The table lists formation energy and density of states near the Fermi level for 7 crystals of space group R3m that contain nitrogen, calculated with PBEsol in SIESTA. Mean atomic masses come from the chemical formulas, not from the calculations.

| crystal | mean atomic mass (u) | formation energy (eV/atom) | DOS within 0.2 eV of the Fermi level (states/eV per atom) |
|---|---|---|---|
| Zr2Hf2CN3 | 74 | -1.91 | 0.279 |
| Zn2NF | 41 | -0.81 | 0.146 |
| Ga2AsN | 57 | -0.18 | 0.142 |
| In4As2PN | 82 | -0.04 | 0.090 |
| InB3As2N2 | 41 | 0.05 | 0.082 |
| GaB3As2N2 | 35 | -0.15 | 0.038 |
| AlB3As2N2 | 30 | -0.36 | 0.034 |

The density of states near the Fermi level ranges from 0.034 states/eV per atom for AlB3As2N2 to 0.279 states/eV per atom for Zr2Hf2CN3. Crystals with a higher density of states near the Fermi level tend to have a higher mean atomic mass as well. Not every pair follows the rule. The density of states near the Fermi level of Zn2NF is higher than that of In4As2PN, 0.146 states/eV per atom against 0.090 states/eV per atom, yet its mean atomic mass, 41 u, is lower than that of In4As2PN, 82 u. In AlB3As2N2 0.034 states/eV per atom, GaB3As2N2 0.038 states/eV per atom, InB3As2N2 0.082 states/eV per atom, only one element changes, moving down its group, and the density of states near the Fermi level rises with every step. Of the crystals listed, 3 contain boron. Their mean density of states near the Fermi level is 0.051 states/eV per atom, that of the others 0.164 states/eV per atom.